Mean nearest-neighbour distance and work function for single layers

Below are 16 single layers with their mean nearest-neighbour distance and work function. All values come from PBE calculations run in GPAW 26.7.0.

```
crystal        mean nearest-neighbour distance (Å)  work function (eV)
TiWSe2S2                                      2.46                5.78
CuCl2                                         2.28                6.47
VS2                                           2.37                5.51
Y2C2IBr                                       2.22                4.43
FeCl2                                         2.47                5.43
Ta2CS2                                        2.34                5.38
Ge2Se3S                                       2.51                5.67
VTe2                                          2.70                4.57
ZrTaSe4                                       2.63                4.93
PtWSe4                                        2.55                4.87
ZrTi2SnSe8                                    2.61                5.52
Ta2Nb2Te4Se3S                                 2.62                5.11
ReSnSe2S2                                     2.48                5.31
VGe2As                                        2.51                4.42
ReWS4                                         2.40                4.34
FeS                                           2.18                4.84
```

We see no clear link between the mean nearest-neighbour distance and the work function among these crystals. The work function is largest for CuCl2 and smallest for ReWS4, with values of 6.47 eV and 4.34 eV.